Young's moduli for a set of crystals that contain vanadium

The table lists the Young's moduli of 9 crystals that contain vanadium, as calculated with PET-OMat-S in UPET. The column of mean atomic mass is taken from the formulae and does not depend on the calculations.

| crystal | structure | Young's modulus (GPa) | mean atomic mass (u) |
|---|---|---|---|
| VCo2MoSi2 | Pmn2_1 | 286.3 | 53.49 |
| VCrN2 | Pmm2 | 607.7 | 32.74 |
| TaV2C3 | P-62c | 383.1 | 53.14 |
| V12Si2GeSn | Fm-3 | 145.9 | 53.68 |
| V4MoAs4C | P3m1 | 250.1 | 61.14 |
| V3Al2WC2 | P3m1 | 294.7 | 51.83 |
| V6AlSiC4 | P-6m2 | 343.8 | 34.06 |
| TaNbVC2N | Pm | 306.5 | 60.47 |
| Nb2V3Mo3 | Pmm2 | 122.1 | 78.31 |

As a rule, crystals whose Young's modulus is higher have a lower mean atomic mass. One departure is seen for TaNbVC2N, whose Young's modulus of 306.5 GPa is higher than the 286.3 GPa of VCo2MoSi2, while its mean atomic mass of 60.47 u is higher than the 53.49 u of VCo2MoSi2.

Whether each of these crystals can actually be made is not established by such calculations. Some of them are known only on paper.